# Crystals of space group P4/mmm: calculated mean nearest-neighbour distance, bulk modulus and Fermi velocity

The table gives the mean nearest-neighbour distance, bulk modulus and Fermi velocity calculated for 6 crystals of space group P4/mmm. The calculations were performed with VASP at the optPBE-vdW level.

| crystal | mean nearest-neighbour distance (Å) | bulk modulus (GPa) | mean Fermi velocity (×10⁵ m/s) |
|---|---|---|---|
| InCu2Au | 2.7912 | 104.77 | 11.4 |
| InAg2Au | 2.9599 | 82.28 | 11.6 |
| MnAl2 | 2.5122 | 98.25 | 4.0 |
| SrAgO2 | 2.2747 | 94.40 | 7.8 |
| MnGa2 | 2.5194 | 93.15 | 4.1 |
| MnIn2 | 2.7793 | 57.71 | 4.4 |

In most cases, the Fermi velocity is higher where the mean nearest-neighbour distance is larger. This tendency does not hold for MnGa2 and SrAgO2. Although MnGa2 has the larger mean nearest-neighbour distance of the two (2.5194 Å against 2.2747 Å), its Fermi velocity, 4.1 ×10⁵ m/s, is lower than that of SrAgO2, 7.8 ×10⁵ m/s. The Fermi velocity rises consistently along the series MnAl2 4.0 ×10⁵ m/s, MnGa2 4.1 ×10⁵ m/s, MnIn2 4.4 ×10⁵ m/s, in which one element is exchanged for the one below it in the same group.